# Volume per atom, formation energy and density of crystals of space group Amm2

Calculations with PBEsol, run in Quantum ESPRESSO, provide the volume per atom, formation energy and density of the 9 crystals of space group Amm2 listed below.

| crystal | volume per atom (Å³) | formation energy (eV/atom) | density (g/cm³) |
|---|---|---|---|
| Ni2PtRu3Si3 | 12.4 | −0.54 | 10.4 |
| Ni2Pd3PtSi3 | 13.0 | −0.71 | 10.2 |
| Ni3Cu3Sn2 | 13.0 | −0.11 | 9.6 |
| ZrTi2NbSi8 | 14.7 | −0.65 | 4.8 |
| Ti10SiGe5 | 15.6 | −0.79 | 5.8 |
| Hf3Ti3Al2Ni | 17.5 | −0.29 | 8.3 |
| La2Zn6Ge2Sn | 19.5 | −0.43 | 7.2 |
| SnH5CI3N2 | 20.5 | −0.46 | 3.7 |
| Al2Ga2Sb3P | 26.4 | −0.15 | 4.6 |

A larger volume per atom is usually accompanied by a lower density in this table. An exception is Hf3Ti3Al2Ni compared with ZrTi2NbSi8. Its volume per atom is larger: 17.5 Å³ versus 14.7 Å³. Its density is higher: 8.3 g/cm³ versus 4.8 g/cm³. Hf3Ti3Al2Ni takes up more volume per atom than ZrTi2NbSi8 yet is denser. The heavier average mass of its atoms, 87.97 u against 42.05 u, accounts for this. The volume per atom is largest for Al2Ga2Sb3P, with 26.4 Å³, and smallest for Ni2PtRu3Si3, with 12.4 Å³. Splitting the table into the 4 crystals that contain silicon and the remainder gives mean volumes per atom of 13.9 Å³ and 19.4 Å³, respectively.